The table lists the surface energy and mean nearest-neighbour distance of 16 films that contain oxygen, calculated with PET-OMat-S in UPET.

<table>
<tr><th>crystal</th><th>crystal structure</th><th>film</th><th>surface energy (J/m²)</th><th>mean nearest-neighbour distance (Å)</th></tr>
<tr><td>PdAs2O6(11-20)</td><td>P-31m</td><td>4.9 Å</td><td>0.34</td><td>1.809</td></tr>
<tr><td>AlGaO3(100)</td><td>C2/m</td><td>11.9 Å</td><td>0.41</td><td>1.821</td></tr>
<tr><td>TiVO4(100)</td><td>Pmn2_1</td><td>7.4 Å</td><td>0.43</td><td>1.796</td></tr>
<tr><td>NaNbO3(11-20)</td><td>R3c</td><td>5.5 Å</td><td>0.60</td><td>2.003</td></tr>
<tr><td>RbLaO2(11-20)</td><td>R-3m</td><td>7.5 Å</td><td>0.65</td><td>2.412</td></tr>
<tr><td>TiWO5(100)</td><td>Pmn2_1</td><td>5.7 Å</td><td>0.65</td><td>1.826</td></tr>
<tr><td>NbVO4(100)</td><td>I-4m2</td><td>7.8 Å</td><td>0.65</td><td>1.936</td></tr>
<tr><td>NbAlO4(001)</td><td>C2/m</td><td>6.2 Å</td><td>0.66</td><td>1.881</td></tr>
<tr><td>TaNO(100)</td><td>C2/m</td><td>6.2 Å</td><td>0.78</td><td>1.954</td></tr>
<tr><td>VWO4(010)</td><td>Cmmm</td><td>13.7 Å</td><td>0.83</td><td>1.971</td></tr>
<tr><td>ZrTiO4(001)</td><td>P2/c</td><td>5.1 Å</td><td>0.96</td><td>1.907</td></tr>
<tr><td>LaAlO3(11-20)</td><td>R-3c</td><td>5.4 Å</td><td>1.03</td><td>1.957</td></tr>
<tr><td>MgZnO2(11-20)</td><td>R3m</td><td>6.5 Å</td><td>1.11</td><td>1.923</td></tr>
<tr><td>CrO2(100)</td><td>P4_2/mnm</td><td>11.1 Å</td><td>1.21</td><td>1.880</td></tr>
<tr><td>VO2(001)</td><td>rutile</td><td>4.3 Å</td><td>1.67</td><td>1.825</td></tr>
<tr><td>IrO2(001)</td><td>rutile</td><td>4.7 Å</td><td>2.46</td><td>1.903</td></tr>
</table>

In this table, the surface energy and the mean nearest-neighbour distance show no clear relation.